Crystals of space group P4/nmm that contain phosphorus, calculated band gap and minimum optical phonon frequency

We calculated band gap and minimum optical phonon frequency for 8 crystals of space group P4/nmm that contain phosphorus with r2SCAN. VASP was used for all runs. The results are listed below.

| crystal | band gap (eV) | min. optical phonon at Γ (cm⁻¹) |
|---|---|---|
| MgAgP | 0.000 | 51.17 |
| BaCdPF | 1.450 | 57.24 |
| CsCdP | 0.685 | 57.86 |
| RbCdP | 0.944 | 71.22 |
| KCdP | 1.030 | 87.97 |
| MgCuP | 0.423 | 100.19 |
| NbSiP | 0.000 | 107.25 |
| KMgP | 2.311 | 108.47 |

Down the group, with only one element changed, the band gap falls steadily: KCdP 1.030 eV, RbCdP 0.944 eV, CsCdP 0.685 eV. For these crystals, the band gap and the minimum optical phonon frequency appear unrelated.